# Comparing crystals of space group I-42m by density, lattice parameter a and formation energy

For 15 crystals of space group I-42m we calculated the density, lattice parameter a and formation energy with r2SCAN-L in VASP 6.6.1, and the results are in the table below.

```
crystal	density (g/cm³)	a (Å)	formation energy (eV/atom)
Li3PO4	2.54	4.30	-2.48
Li3VO4	2.70	4.39	-2.51
Mg2ScCuS4	2.74	5.53	-1.43
Mg2AlCuS4	2.74	5.46	-1.26
Li3NbO4	3.29	4.49	-2.55
Mg2InCuS4	3.38	5.60	-1.10
Zn2AlAgS4	4.00	5.55	-0.91
AlCd2AgS4	4.33	5.84	-0.85
Ga2CdSiAs4	5.09	5.81	-0.28
Li3BiO4	5.16	4.59	-1.63
Ga2CdGeAs4	5.33	5.84	-0.26
Ga2CdSnAs4	5.41	5.90	-0.27
CdAg2GeTe4	5.79	6.38	-0.19
CdCu2GeTe4	5.89	6.21	-0.21
Ga2CdPbAs4	5.95	5.92	-0.20
```

CdAg2GeTe4 comes out with the largest lattice parameter a, at 6.38 Å, while Li3PO4 has the smallest lattice parameter a, at 4.30 Å. On the whole, the lattice parameter a and the formation energy go up together: a larger lattice parameter a tends to come with a higher formation energy. Li3NbO4 and Li3PO4 go the other way. Although the lattice parameter a of Li3NbO4 (4.49 Å) is larger than that of Li3PO4 (4.30 Å), the formation energy of Li3NbO4 (-2.55 eV/atom) is lower than that of Li3PO4 (-2.48 eV/atom). Replacing one element by the next one down its group raises the lattice parameter a each time (Ga2CdSiAs4 5.81 Å, Ga2CdGeAs4 5.84 Å, Ga2CdSnAs4 5.90 Å, Ga2CdPbAs4 5.92 Å).